## Worked example: minimum direct gap and electron affinity for films that contain tellurium

This exercise uses calculated data for 9 films that contain tellurium. The table gives minimum direct gap and electron affinity, obtained with LDA in PySCF. All crystal structures had been optimized with PBEsol before the calculations.

```
crystal            crystal structure    film  minimum direct gap (eV)  electron affinity (eV)
Li2Te(111)              antifluorite  14.9 Å                     3.02                    1.73
CdTe(10-10)                 wurtzite   7.9 Å                     1.45                    3.73
GeSn4Te2S3(010)                  R3m   4.2 Å                     1.08                    3.97
CdHgTeS(11-20)                   R3m   8.7 Å                     0.87                    4.53
SnPb4Te4Se(11-20)                R3m   9.1 Å                     0.82                    4.20
PbTe(001)                  rock salt   9.7 Å                     0.76                    4.07
SnPbTeSe(11-20)                  R3m   6.6 Å                     0.56                    4.35
Ge2SnTe2Se(010)                   Cm   8.3 Å                     0.37                    4.40
LaSbTe(101)                   P4/nmm   7.9 Å                     0.34                    4.94
```

For Li2Te(111) the minimum direct gap is 3.02 eV, the largest value in the table. For LaSbTe(101) it is 0.34 eV, the smallest value. Compare any two crystals in the table. In most cases, the one with the larger minimum direct gap has the smaller electron affinity. An example against the trend is CdHgTeS(11-20) compared with PbTe(001). With 0.87 eV against 0.76 eV, CdHgTeS(11-20) has the larger minimum direct gap. Its electron affinity, however, is larger: 4.53 eV against 4.07 eV.